The table holds calculated band gap, electron affinity and ionisation energy. It covers 7 sheets that contain sulfur. The method is TPSS, and the program is VASP. Geometries were taken from a PBE+D3(BJ) relaxation done beforehand.

| crystal | form | band gap (eV) | electron affinity (eV) | ionisation energy (eV) |
|---|---|---|---|---|
| WMoS4 | single layer | 1.814 | 4.037 | 5.851 |
| MoS2 | 5 layers | 0.878 | 4.384 | 5.262 |
| In2SeS | 2 layers | 1.344 | 4.465 | 5.818 |
| SnS2 | single layer | 1.672 | 5.156 | 6.828 |
| SnSeS | 2 layers | 0.950 | 5.267 | 6.216 |
| ZrHf2S6 | 2 layers | 1.135 | 5.289 | 6.424 |
| ZrSnS4 | 2 layers | 0.278 | 6.351 | 6.629 |

- The ionisation energy ranges from 5.262 eV for MoS2 to 6.828 eV for SnS2.
- A larger electron affinity tends to go with a higher ionisation energy.
- ZrHf2S6 and SnS2 are one exception to this. The electron affinity of ZrHf2S6 is larger (5.289 eV against 5.156 eV). Its ionisation energy is lower (6.424 eV against 6.828 eV).
- The mean ionisation energy is 6.558 eV for the 3 crystals that contain tin. For the remaining crystals it is 5.839 eV.